Crystals that contain silicon: calculated density of states near the Fermi level and Fermi velocity

For 8 crystals that contain silicon, the density of states near the Fermi level and Fermi velocity were calculated with revPBE in SIESTA. The values are collected in the following table. Structural relaxation preceded these calculations and was performed with PBEsol. The mean atomic mass requires no calculation, since it is determined by the formula alone.

\begin{tabular}{lrrrr}
\hline
crystal & structure & mean atomic mass (u) & DOS within 0.2 eV of the Fermi level (states/eV per atom) & mean Fermi velocity (×10⁵ m/s) \\
\hline
Ti2NiSi & I-4m2 & 46 & 1.0 & 2.144 \\
Fe2NiSi & F-43m & 50 & 0.8 & 3.093 \\
MnWSi2 & Amm2 & 74 & 0.7 & 2.576 \\
TiSi & Cmmm & 38 & 0.6 & 4.704 \\
NiSi2 & fluorite & 38 & 0.3 & 6.722 \\
SnGeSiC & Pmm2 & 58 & 0.3 & 8.631 \\
NiPtSi2 & P4mm & 77 & 0.3 & 5.566 \\
Si2GeC & R3m & 35 & 0.2 & 8.192 \\
\hline
\end{tabular}

The density of states near the Fermi level and the Fermi velocity tend to move in opposite directions: where the density of states near the Fermi level is higher, the Fermi velocity is mostly lower. One counterexample is Fe2NiSi, whose density of states near the Fermi level of 0.8 states/eV per atom is higher than that of MnWSi2 (0.7 states/eV per atom). Its Fermi velocity of 3.093 ×10⁵ m/s is nevertheless higher than the 2.576 ×10⁵ m/s found for MnWSi2. The highest density of states near the Fermi level in the table belongs to Ti2NiSi (1.0 states/eV per atom), the lowest to Si2GeC (0.2 states/eV per atom).